Comparison of crystals of space group Aem2 by density, lattice parameter a and formation energy

Here you will find 17 crystals of space group Aem2 with their density, lattice parameter a and formation energy, each value calculated using PBEsol as implemented in GPAW.

| crystal | density (g/cm³) | a (Å) | formation energy (eV/atom) |
|---|---|---|---|
| CaZrTiPbO6 | 6.1 | 7.9290 | -2.83 |
| LiGa2CuS4 | 3.6 | 7.6370 | -0.78 |
| ZnGa2S4 | 3.8 | 7.4559 | -0.74 |
| ZnIn2S4 | 4.3 | 7.6806 | -0.64 |
| ZnGa2Se4 | 5.2 | 7.7917 | -0.61 |
| ZnIn2Se4 | 5.5 | 8.0206 | -0.56 |
| ZnCu2GeSe4 | 5.6 | 7.8793 | -0.34 |
| AlIn3AsP3 | 4.6 | 8.2404 | -0.29 |
| CdAg2GeSe4 | 5.8 | 8.4339 | -0.26 |
| AlIn3SbP3 | 4.7 | 8.4071 | -0.23 |
| GaAuTeS | 7.0 | 8.2620 | -0.22 |
| TiZnCu2Te4 | 5.8 | 8.4352 | -0.20 |
| GaAgTe2 | 6.0 | 8.8132 | -0.20 |
| Ag2GePbS4 | 5.5 | 7.1408 | -0.20 |
| ZnCu2PbTe4 | 6.6 | 8.7429 | -0.11 |
| ZnCu2SiTe4 | 5.8 | 8.3641 | -0.09 |
| CuAg2AsS4 | 4.9 | 7.7371 | -0.07 |

Looking down the table, you will see that a larger lattice parameter a mostly comes with a higher density, although not in every case. There are exceptions, CaZrTiPbO6 among them. Its density (6.1 g/cm³) is higher than that of AlIn3SbP3 (4.7 g/cm³), while its lattice parameter a (7.9290 Å) is smaller than that of AlIn3SbP3 (8.4071 Å).

A mean density of 6.2 g/cm³ is found for the 5 crystals that contain tellurium, against 5.0 g/cm³ for the remaining ones. Of all entries, GaAuTeS has the highest density (7.0 g/cm³) and LiGa2CuS4 has the lowest density (3.6 g/cm³).